## Table of density and mean nearest-neighbour distance for crystals of space group Imm2

Calculated values of density and mean nearest-neighbour distance are tabulated for 9 crystals of space group Imm2. The method is SevenNet-0 and the program SevenNet 0.13.0.

```
crystal       density (g/cm³)  mean nearest-neighbour distance (Å)
In2Ag2Au3Sn2            9.803                               2.8290
Zn2CrTe3                5.230                               2.6818
Ga2InSb2P               5.111                               2.5898
Sc2Al2GaN5              3.808                               1.9581
Sc2Al2GaAs5             3.848                               2.5015
SiGe5                   4.710                               2.4438
GaSn                    6.488                               2.8684
Sc2Al2GaP5              2.670                               2.4114
NiPtMo                 13.929                               2.6630
```

The mean nearest-neighbour distance and the density tend to rise together. GaSn and NiPtMo go against this: GaSn has the larger mean nearest-neighbour distance (2.8684 Å against 2.6630 Å), yet its density is lower (6.488 g/cm³ against 13.929 g/cm³). Compare Zn2CrTe3 and NiPtMo: the mean nearest-neighbour distance is 2.6818 Å and 2.6630 Å, practically the same, but the density is 5.230 g/cm³ and 13.929 g/cm³. These results say nothing about whether every crystal listed can actually be made. Some of them exist only on paper.